Table of maximum atomic spin moment and gap between filled and empty levels for point defects in crystals that contain oxygen

For 15 point defects in crystals that contain oxygen, the table lists maximum atomic spin moment and gap between filled and empty levels as calculated at the r2SCAN level in VASP 6.6.1. The crystal structures were relaxed beforehand with PBE.

| crystal | crystal structure | defect | max. spin moment of an atom (μB) | gap between filled and empty levels (eV) |
|---|---|---|---|---|
| LiFePHO5 | P-1 | O vacancy (site 5 of 5), cell of 35 atoms | 4.165 | 0.03 |
| W3MoO12 | P4mm | W vacancy (site 3 of 3), cell of 31 atoms | 1.314 | 0.00 |
| ZrHf2TiO8 | Pmm2 | F-doped, cell of 24 atoms | 0.783 | 0.51 |
| Hf2SiGeO8 | I-4 | Hf vacancy (site 1 of 2), cell of 23 atoms | 0.646 | 0.00 |
| Li2ZrTeO6 | R3 | Zr vacancy, cell of 39 atoms | 0.579 | 0.00 |
| Cs3As5O9 | P31m | As vacancy (site 2 of 2), cell of 33 atoms | 0.500 | 0.91 |
| AlGa3O6 | R3 | Ga vacancy (site 1 of 3), cell of 39 atoms | 0.492 | 0.19 |
| Sr2TaGaO6 | I4/m | N-doped, cell of 40 atoms | 0.484 | 0.00 |
| Li5TaO5 | C2/m | 20% F | 0.408 | 0.00 |
| Zn4CdO5 | R3m | Zn vacancy (site 3 of 4), cell of 29 atoms | 0.381 | 0.00 |
| LaYAl2O6 | R32 | La vacancy, cell of 39 atoms | 0.364 | 0.00 |
| SiO2 | C2 | 25% Ag | 0.354 | 0.26 |
| Al3GaO6 | R3 | Pb-doped, cell of 40 atoms | 0.236 | 0.38 |
| CaCu2O2 | I4_1/amd | 25% N | 0.194 | 0.00 |
| K2BiSbO6 | R3 | Ge-doped, cell of 40 atoms | 0.147 | 0.00 |

In this set, knowing the maximum atomic spin moment of a crystal tells little about its gap between filled and empty levels. Although the maximum atomic spin moment of the As vacancy in Cs3As5O9 (0.500 μB) is close to that of the Ga vacancy in AlGa3O6 (0.492 μB), their values of gap between filled and empty levels, 0.91 eV and 0.19 eV, are well separated. The 3 crystals that contain lithium have a mean maximum atomic spin moment of 1.717 μB, against 0.491 μB for the others.